A table of density and volume per atom for crystals that contain nitrogen

Each row of the table below is one of 16 crystals that contain nitrogen. The columns give the density and volume per atom, which we calculated with PW91 in SIESTA 5.4.2.

```json
[
  {"crystal": "ZrHfMo4N6", "structure": "C2/m", "density (g/cm³)": 9.2, "volume per atom (Å³)": 11.1},
  {"crystal": "YAl3N4", "structure": "Cmmm", "density (g/cm³)": 4.6, "volume per atom (Å³)": 10.2},
  {"crystal": "YIn3N4", "structure": "Cmmm", "density (g/cm³)": 7.4, "volume per atom (Å³)": 13.7},
  {"crystal": "HfTi2N3", "structure": "I4/mmm", "density (g/cm³)": 8.3, "volume per atom (Å³)": 10.5},
  {"crystal": "Ti4AlN3", "structure": "P6_3/mmc", "density (g/cm³)": 4.7, "volume per atom (Å³)": 11.5},
  {"crystal": "YScN2", "structure": "C2/m", "density (g/cm³)": 5.1, "volume per atom (Å³)": 13.2},
  {"crystal": "TaNbN2", "structure": "P-6", "density (g/cm³)": 10.8, "volume per atom (Å³)": 11.6},
  {"crystal": "HfMoCN", "structure": "P-6", "density (g/cm³)": 10.3, "volume per atom (Å³)": 12.1},
  {"crystal": "GaAl3N4", "structure": "P3m1", "density (g/cm³)": 3.9, "volume per atom (Å³)": 11.0},
  {"crystal": "HfNbN2", "structure": "R-3m", "density (g/cm³)": 10.9, "volume per atom (Å³)": 11.4},
  {"crystal": "ZrWN2", "structure": "R-3m", "density (g/cm³)": 11.2, "volume per atom (Å³)": 11.2},
  {"crystal": "AlGaB2N4", "structure": "Cm", "density (g/cm³)": 4.3, "volume per atom (Å³)": 8.5},
  {"crystal": "B2SbN", "structure": "P-4m2", "density (g/cm³)": 5.3, "volume per atom (Å³)": 12.3},
  {"crystal": "KYCdN2", "structure": "P-4m2", "density (g/cm³)": 3.9, "volume per atom (Å³)": 22.9},
  {"crystal": "MgHf2IN3", "structure": "P4/mmm", "density (g/cm³)": 8.5, "volume per atom (Å³)": 15.3},
  {"crystal": "Sr3GaN3", "structure": "P6_3/m", "density (g/cm³)": 4.5, "volume per atom (Å³)": 19.6}
]
```

Sorting the crystals by density did not put the volume per atom in any clear order. To get the density, we divided the mean atomic mass in u by the volume per atom in Å³ and multiplied the result by 1.6605, which gave the density in g/cm³.